Using the unnamed code with PBE, we calculated the density and volume per atom for 16 crystals of two elements. The table shows what came out.

```
crystal    structure  density (g/cm³)  volume per atom (Å³)
Zr3W           Fm-3m              9.2                  20.5
La2O3          P-62m              4.7                  23.1
BeTe2         P6/mmm              5.6                  25.9
As3F           Fm-3m              6.1                  16.5
In2O3           Ia-3              6.8                  13.6
CsOs            R-3m             10.6                  25.2
K3C2          P4/mbm              1.6                  29.7
FeO             R-3m              5.5                  10.8
La2Re           R-3m              7.1                  36.3
Mg2Be         rutile              1.5                  20.8
ZnCl4         P6/mmm              1.4                  48.9
GdN      zinc blende              7.5                  19.0
Sn2F          P6/mmm              6.2                  22.8
RePb2         I4/mmm             13.3                  25.0
ScAs4           Cmmm              5.3                  21.6
FeSi           P2_13              6.3                  11.0
```

- The density does not follow the volume per atom in any obvious direction for this set.
- Density is the mean atomic mass divided by the volume per atom. With the mass in u and the volume in Å³, multiplying the ratio by 1.6605 gives the density in g/cm³.
- The volume per atom spans from 10.8 Å³ for FeO to 48.9 Å³ for ZnCl4.

Since PBE usually overestimates volumes a little, the densities obtained from it are usually slightly lower than measured.